For this table I ran SIESTA with LDA on 13 crystals that contain titanium and took their density of states near the Fermi level, mean nearest-neighbour distance and Fermi velocity from the output.

| crystal | structure | DOS within 0.2 eV of the Fermi level (states/eV per atom) | mean nearest-neighbour distance (Å) | mean Fermi velocity (×10⁵ m/s) |
|---|---|---|---|---|
| TiCo2Mo | Cmmm | 1.0 | 2.5526 | 3.451 |
| TiNbCN | R3m | 0.3 | 2.1374 | 6.514 |
| TiTaSiC | R3m | 0.6 | 2.2573 | 4.271 |
| TiAlPt2 | P4mm | 0.5 | 2.5607 | 3.138 |
| TiCu | R-3m | 1.0 | 2.6060 | 3.696 |
| Ti2Co | antifluorite | 0.9 | 2.4468 | 2.849 |
| TiWN | R3m | 0.6 | 2.0695 | 4.079 |
| CsTiSeO | Pmm2 | 0.6 | 2.2717 | 1.991 |
| TiWCN | P3m1 | 0.5 | 2.1464 | 2.389 |
| TiWN2 | P-6m2 | 0.2 | 2.1296 | 2.398 |
| TiCuO2 | R-3m | 0.5 | 1.8826 | 3.285 |
| TiNb | CsCl type | 1.8 | 2.7722 | 4.171 |
| TiAl2 | Immm | 0.9 | 2.7362 | 3.260 |

Of all the crystals here, TiNb has the largest mean nearest-neighbour distance, 2.7722 Å, and TiCuO2 the smallest mean nearest-neighbour distance, 1.8826 Å. Where the density of states near the Fermi level is higher, the mean nearest-neighbour distance is mostly larger as well. I'd point out TiTaSiC and TiAlPt2 as a counterexample. TiTaSiC has a density of states near the Fermi level of 0.6 states/eV per atom and TiAlPt2 one of 0.5 states/eV per atom, while their mean nearest-neighbour distances are 2.2573 Å and 2.5607 Å, so the mean nearest-neighbour distance of TiTaSiC is smaller. I see this again for TiWN against TiWCN. The values of 0.6 states/eV per atom and 0.5 states/eV per atom make TiWN the one with the higher density of states near the Fermi level, whereas its mean nearest-neighbour distance, at 2.0695 Å, is smaller than the value for TiWCN, 2.1464 Å.